Hydrogen interstitials in crystals that contain fluorine: gap between filled and empty levels and maximum shift of a host atom

I calculated the gap between filled and empty levels and maximum shift of a host atom of 7 hydrogen interstitials in crystals that contain fluorine with PBE, running VASP 6.6.1, and set out the values in the table below.

| crystal | crystal structure | defect | gap between filled and empty levels (eV) | max. shift of a host atom (Å) |
|---|---|---|---|---|
| BaLiGaF6 | P312 | H interstitial, cell of 28 atoms | 3.40 | 0.0 |
| LiF | I4/mmm | H interstitial, +0.5% biaxial strain in the (001) plane, cell of 33 atoms | 2.38 | 0.2 |
| VF2 | P4_2/mnm | H interstitial, cell of 25 atoms | 0.50 | 0.3 |
| NiF2 | P4_2/mnm | H interstitial, cell of 25 atoms | 0.00 | 0.6 |
| Cs2NaYF6 | Fm-3m | H interstitial, cell of 31 atoms | 0.00 | 1.1 |
| GaF3 | R-3c | H interstitial, cell of 33 atoms | 0.00 | 0.4 |
| PbClF | P4/nmm | H interstitial, cell of 25 atoms | 0.00 | 0.5 |

Looking down the table, I see that the crystals with a larger gap between filled and empty levels mostly show a smaller maximum shift of a host atom.